Here we look at 17 hydrogen interstitials. For each of them the table gives the defect formation energy and maximum shift of a host atom, calculated with PET-OMAD-S in UPET.

```
crystal    crystal structure                            defect  defect formation energy (eV)  max. shift of a host atom (Å)
GaTlAsP                  R3m  H interstitial, cell of 29 atoms                          0.61                            0.2
Ti5Ir6Mo                  Pm  H interstitial, cell of 25 atoms                         -0.30                            0.1
ScTaB4                  Pmmm  H interstitial, cell of 25 atoms                          1.06                            0.0
Si7Ge                   Amm2  H interstitial, cell of 33 atoms                          1.21                            0.4
Ge                  P6_3/mmc  H interstitial, cell of 73 atoms                          1.05                            0.4
Zr4HfC2N3                R3m  H interstitial, cell of 31 atoms                          1.02                            0.1
SiC                   P6_3mc  H interstitial, cell of 33 atoms                          1.74                            0.1
ZnCd3Te4               P-43m  H interstitial, cell of 33 atoms                          1.21                            0.6
WMoN2                   Pmm2  H interstitial, cell of 33 atoms                          1.24                            0.1
CdTe                wurtzite  H interstitial, cell of 37 atoms                          1.16                            0.7
B3AsN2                  Imm2  H interstitial, cell of 31 atoms                          1.91                            0.6
NbN                NiAs type  H interstitial, cell of 37 atoms                          1.01                            0.1
AlIn2As2N               Imm2  H interstitial, cell of 31 atoms                         -0.47                            1.1
Ta2O5                   Cmmm  H interstitial, cell of 29 atoms                         -0.44                            0.4
Si7Ge3                    Cm  H interstitial, cell of 31 atoms                          1.24                            0.5
SiGe9                    R3m  H interstitial, cell of 41 atoms                          1.16                            0.5
W4Si5Ge3                  Cm  H interstitial, cell of 37 atoms                          1.00                            0.2
```

If we compare the defect formation energy with the maximum shift of a host atom, no clear pattern appears in this set of crystals. The defect formation energy ranges from -0.47 eV for the H interstitial in AlIn2As2N to 1.91 eV for the H interstitial in B3AsN2.